# A table of crystals of two elements and their volume per atom and density

Here are 15 crystals of two elements with their volume per atom and density. None of these numbers were measured. They come from EAM calculations run in LAMMPS. Unlike the other values, the mean atomic mass is fixed by the formula alone.

\begin{tabular}{lrrr}
\hline
crystal & volume per atom (Å³) & density (g/cm³) & mean atomic mass (u) \\
\hline
TiAg3 (P6\_3/mmc) & 17.37 & 8.88 & 92.87 \\
ZrW6 (Fmmm) & 16.50 & 17.17 & 170.61 \\
W7Mo (C2/m) & 15.86 & 18.10 & 172.85 \\
AgPd (P3m1) & 15.85 & 11.22 & 107.15 \\
Pd4Mo (I4/m) & 15.39 & 11.26 & 104.33 \\
NiAu (R-3m) & 14.27 & 14.87 & 127.83 \\
NiAu (C2/m) & 14.01 & 15.15 & 127.83 \\
Ta2Cu3 (I4/mmm) & 13.74 & 13.36 & 110.51 \\
NiPd (R-3m) & 13.20 & 10.38 & 82.56 \\
AlCu3 (P2\_1/m) & 12.35 & 7.31 & 54.41 \\
NiCu3 (I4/mmm) & 11.61 & 8.92 & 62.33 \\
Fe7Ni (C2/m) & 11.49 & 8.12 & 56.20 \\
FeCo3 (Cu3Au type) & 11.26 & 8.57 & 58.16 \\
Ni5Cu3 (I4/mmm) & 11.23 & 8.95 & 60.51 \\
Fe2Ni3 (P-3m1) & 10.92 & 8.75 & 57.55 \\
\hline
\end{tabular}

Sort the crystals by volume per atom, and the mean atomic mass mostly climbs along with it. Not every crystal fits. TiAg3 has a larger volume per atom than NiAu (R-3m), 17.37 Å³ against 14.27 Å³. Yet its mean atomic mass is lower, 92.87 u against 127.83 u. By volume per atom, W7Mo and AgPd are almost twins, at 15.86 Å³ and 15.85 Å³. By mean atomic mass they are not. It is 172.85 u for W7Mo and 107.15 u for AgPd. At the top for volume per atom stands TiAg3, with 17.37 Å³. At the bottom stands Fe2Ni3, with 10.92 Å³. 3 crystals in the table contain iron. Their mean volume per atom is 11.22 Å³. For the rest, it is 14.28 Å³.